Below are 8 crystals that contain cobalt with their orbital moment of the most magnetic element and density. We computed them with PBEsol, using GPAW.

| crystal | structure | orbital moment of the most magnetic element (μB) | density (g/cm³) |
|---|---|---|---|
| TiCo | CsCl type | 0.03 | 7.0 |
| CoNi | P4/mmm | 0.10 | 9.3 |
| FeCoPdPt | Pmmm | 0.08 | 13.2 |
| Co2NiPt | P4/mmm | 0.10 | 13.1 |
| Fe2CoPt | I4/mmm | 0.08 | 12.4 |
| Co3Pt2 | P-3m1 | 0.10 | 14.9 |
| FeCo | CsCl type | 0.07 | 8.6 |
| CrCoGe | P6_3/mmc | −0.01 | 8.5 |

Crystals with a higher density mostly have a higher orbital moment of the most magnetic element as well. Compare FeCoPdPt and CoNi. FeCoPdPt has a higher density (13.2 g/cm³, against 9.3 g/cm³ for CoNi), but a lower orbital moment of the most magnetic element (0.08 μB, against 0.10 μB). The mean orbital moment of the most magnetic element is 0.09 μB for the 4 crystals that contain platinum and 0.05 μB for the rest. Compare FeCo and CrCoGe. Their density is almost the same, 8.6 g/cm³ and 8.5 g/cm³, but the orbital moment of the most magnetic element differs: 0.07 μB against −0.01 μB.